# Crystals that contain bromine: volume per atom and Debye temperature

Listed below are the volume per atom and Debye temperature of 11 crystals that contain bromine, as calculated with PET-MAD-S 1.6 in UPET.

```
crystal,volume per atom (Å³),elastic Debye temperature (K)
Cs3BrCl2 (Immm),44.7,125.7
Cs2IBr (P4/mmm),44.6,129.8
CsSrBr2Cl (Pm),40.5,152.5
CsSrBrCl2 (P4mm),38.9,157.8
Rb2SI3Br3 (R3m),36.2,130.5
Rb2Na2PBr (P4mm),32.8,188.8
CuAg3Br4 (P-43m),28.2,90.8
Cu4I3Br (P-43m),26.1,179.3
Zn3Br4F2 (I4/mmm),24.2,213.8
Li3AuBr4 (I4/mmm),22.1,195.1
Li2BrCl (P4/mmm),18.6,330.1
```

Sorting by volume per atom brings out a trend: the Debye temperature is mostly lower where the volume per atom is larger, even if not in every case. For CsSrBr2Cl and CuAg3Br4 the tendency is reversed: volume per atom 40.5 Å³ against 28.2 Å³, Debye temperature 152.5 K against 90.8 K, so CsSrBr2Cl has the larger volume per atom but the higher Debye temperature.